Young's modulus and elastic constant C11 for crystals that contain nitrogen

For 8 crystals that contain nitrogen, I calculated the Young's modulus and elastic constant C11 with PET-OMAD-S, using UPET 0.3.1. The values are collected below.

```
crystal     structure  Young's modulus (GPa)  C11 (GPa)
GaIn3As2N2      P-4m2                  79.82      128.1
Y3Al2InN6        P3m1                  93.42      191.2
AlGa2N3         I-4m2                 262.25      354.3
ScAl2BiN4        R-3m                 295.25      363.5
YSc2Al2N5         R3m                 334.17      405.8
ScAlGaN3         I4mm                 362.55      426.9
HfNb4N5          I4/m                 365.57      519.0
TaW2N3          P-6m2                 380.36      549.2
```

The ranking by Young's modulus matches the ranking by elastic constant C11 for every crystal listed. At the upper end of the elastic constant C11 values is TaW2N3 with 549.2 GPa. At the lower end is GaIn3As2N2 with 128.1 GPa.